**Table of substitution energy, maximum atomic spin moment, change in volume per atom and gap between filled and empty levels for point defects in crystals that contain yttrium**

Listed here are substitution energy, maximum atomic spin moment, change in volume per atom and gap between filled and empty levels for 11 point defects in crystals that contain yttrium. They were obtained from calculations with the unnamed plane-wave code at the r2SCAN level.

```
crystal    crystal structure                      defect  substitution energy (eV)  max. spin moment of an atom (μB)  change in volume (%)  gap between filled and empty levels (eV)
Y2O3                    C2/m  Gd-doped, cell of 45 atoms                       0.4                             6.909                 0.311                                     4.548
Y4Te4SeS                Imm2  Bi-doped, cell of 30 atoms                       2.3                             0.241                 0.470                                     0.315
Y2Ti2O7                Fd-3m   F-doped, cell of 44 atoms                      -0.1                             0.291                 0.520                                     0.425
YGaO3                   Pnma  Zn-doped, cell of 40 atoms                       3.1                             0.183                 0.544                                     0.026
Y2TaNbO8                  C2   N-doped, cell of 24 atoms                       5.4                             0.583                 0.679                                     1.241
YTaO4                   P2/c  Sn-doped, cell of 24 atoms                       7.3                             0.284                 0.711                                     0.000
Y2C3N6                  C2/m  Al-doped, cell of 33 atoms                       1.8                             0.568                 1.080                                     1.054
YScAlInO6                 R3  Zn-doped, cell of 40 atoms                       6.3                             0.136                 1.612                                     0.000
YPO4                I4_1/amd   F-doped, cell of 36 atoms                       2.1                             0.124                 1.863                                     2.182
Y2Si2O7                 C2/m  Sr-doped, cell of 33 atoms                       4.6                             0.232                 2.425                                     0.044
YScInN3                 I4mm  Si-doped, cell of 30 atoms                       4.3                             0.275                 6.537                                     0.275
```

The gap between filled and empty levels and the substitution energy broadly move in opposite directions: a larger gap between filled and empty levels usually comes with a lower substitution energy. N-doped Y2TaNbO8 and Bi-doped Y4Te4SeS do not follow this tendency. N-doped Y2TaNbO8 has the larger gap between filled and empty levels (1.241 eV against 0.315 eV), but its substitution energy (5.4 eV) is higher than that of Bi-doped Y4Te4SeS (2.3 eV). The defects carry no charge, and the atoms added or removed are exchanged with the pure elements.